This data set lists the effective hole mass, formation energy, volume per atom and band gap of 14 crystals that contain phosphorus, all calculated with HSE06 in VASP.

```
crystal     structure  hole mass (mₑ)  formation energy (eV/atom)  volume per atom (Å³)  band gap (eV)
MgVPO6             Cm           5.404                     −2.4500                  12.1           3.92
Ba2BiPO6        Fm-3m           1.078                     −2.1958                  13.4           3.91
Al3As2P         I-4m2           0.284                     −0.6644                  22.0           2.13
Al5InP6          P3m1           0.402                     −0.6402                  21.3           2.09
Zn4Si3SnP8         C2           0.337                     −0.3339                  19.9           2.02
ZnSiAsP           P-4           0.288                     −0.3267                  20.3           1.90
MgBe3Ge4P8         C2           0.318                     −0.3093                  18.5           1.76
Zn2Ge2SbP3         C2           0.219                     −0.1780                  22.0           1.45
Zn2GePbP4         I-4           0.179                     −0.1443                  21.9           1.23
Al3GaSb3P         R3m           0.195                     −0.3210                  26.8           1.03
Al2Ga2Sb3P       Cmm2           0.168                     −0.2998                  26.7           0.83
AlGa3Sb3P         R3m           0.139                     −0.2799                  26.6           0.69
Cd2SnPbP4         I-4           0.129                     −0.0460                  26.2           0.64
AgAu2PSe4       I-42m           0.130                     −0.0495                  24.8           0.42
```

The volume per atom ranges from 12.1 Å³ for MgVPO6 to 26.8 Å³ for Al3GaSb3P. Looking at the volume per atom and the effective hole mass side by side, one tends to fall as the other rises. Al3GaSb3P and AgAu2PSe4 go against this tendency. The volume per atom of Al3GaSb3P (26.8 Å³) is larger than that of AgAu2PSe4 (24.8 Å³), yet its effective hole mass (0.195 mₑ) is larger than the effective hole mass of AgAu2PSe4 (0.130 mₑ). Likewise, Al5InP6 has a larger volume per atom than MgBe3Ge4P8 (21.3 Å³ and 18.5 Å³), yet the effective hole mass of Al5InP6 (0.402 mₑ) is larger than the effective hole mass of MgBe3Ge4P8 (0.318 mₑ). The mean volume per atom is 26.7 Å³ for the 3 crystals that contain gallium and 20.2 Å³ for all the others.